Below are 10 crystals that contain oxygen. The columns give their band gap and effective electron mass. These values come from PBE calculations in SIESTA. Before these calculations, the structures had been relaxed with PBEsol. The column for mean atomic mass needs no calculation. It follows directly from the formula.

| crystal | structure | band gap (eV) | mean atomic mass (u) | electron mass (mₑ) |
|---|---|---|---|---|
| TaNbAl2O8 | Cm | 3.615 | 38 | 1.41 |
| CuAuRe2O8 | I-4 | 0.902 | 63 | 1.05 |
| Sc2AlGaO6 | Cm | 2.856 | 28 | 0.59 |
| LaMg2TaO6 | C2/m | 3.173 | 46 | 0.58 |
| HfSi2GeO8 | C222 | 3.460 | 36 | 0.57 |
| Zr3PbO8 | Cmmm | 1.354 | 51 | 0.47 |
| SiSn3O8 | C2/m | 1.214 | 43 | 0.22 |
| BaSn2PbO6 | P4/mmm | 0.880 | 68 | 0.21 |
| MgZn4O5 | I-4 | 1.377 | 37 | 0.20 |
| Zn2In2CdO6 | R3m | 0.335 | 52 | 0.12 |

Crystals with a higher mean atomic mass mostly have a smaller band gap. This is a tendency, not a strict rule. An exception: TaNbAl2O8 has a mean atomic mass of 38 u, above the 28 u of Sc2AlGaO6. Its band gap, 3.615 eV, is larger than the 2.856 eV of Sc2AlGaO6. Of all crystals here, TaNbAl2O8 has the largest band gap. Its value is 3.615 eV. The smallest band gap is that of Zn2In2CdO6, at 0.335 eV.